Band gap and mean nearest-neighbour distance of sheets that contain lithium

Using PBE as implemented in GPAW, the band gap and mean nearest-neighbour distance of 7 sheets that contain lithium were calculated. The results are shown below.

```
crystal     band gap (eV)  mean nearest-neighbour distance (Å)
LiBrO4                3.1                                 1.73
LiS4Br                0.0                                 2.18
Li2Ga2TeS3            0.0                                 2.37
LiGaSeS               0.0                                 2.47
LiCuBr2               2.3                                 2.52
LiGaBr4               2.1                                 2.58
LiBiBr4               2.5                                 2.84
```

The mean nearest-neighbour distance does not follow the band gap in any clear way here. For the 3 crystals in the table that contain sulfur, the mean band gap comes to 0.0 eV. The remaining crystals have a mean of 2.5 eV.